### Films that contain titanium: work function and density of states near the Fermi level

We report here the work function and density of states near the Fermi level of 12 films that contain titanium, as calculated at the PBE level in GPAW with local orbitals.

| crystal | crystal structure | film | work function (eV) | DOS within 0.2 eV of the Fermi level (states/eV per atom) |
|---|---|---|---|---|
| TiS(11-20) | WC type | 11.4 Å | 3.657 | 0.710 |
| Hf2TiCN2(001) | I4/mmm | 20.6 Å | 2.481 | 0.279 |
| TiVO4(100) | Cmmm | 13.0 Å | 5.752 | 0.272 |
| TiSi2(001) | Fddd | 6.4 Å | 3.809 | 0.913 |
| TiSi(001) | Pnma | 10.0 Å | 4.060 | 0.866 |
| Ti2CN(10-10) | P-3m1 | 5.2 Å | 2.952 | 0.747 |
| Zr2TiN3(110) | I4/mmm | 9.0 Å | 2.367 | 0.451 |
| TiMoSi4(110) | F222 | 6.1 Å | 4.238 | 0.605 |
| TiSnAs2Te2(100) | Imm2 | 5.5 Å | 4.600 | 0.585 |
| TiTaSi4(010) | Amm2 | 7.1 Å | 4.650 | 0.459 |
| TiMoP2(010) | Imm2 | 5.0 Å | 4.433 | 0.747 |
| TiNbO4(010) | Cmmm | 6.8 Å | 4.373 | 0.689 |

Within this set, the density of states near the Fermi level does not vary with the work function in any systematic way. Values of the density of states near the Fermi level range from 0.272 states/eV per atom for TiVO4(100) to 0.913 states/eV per atom for TiSi2(001).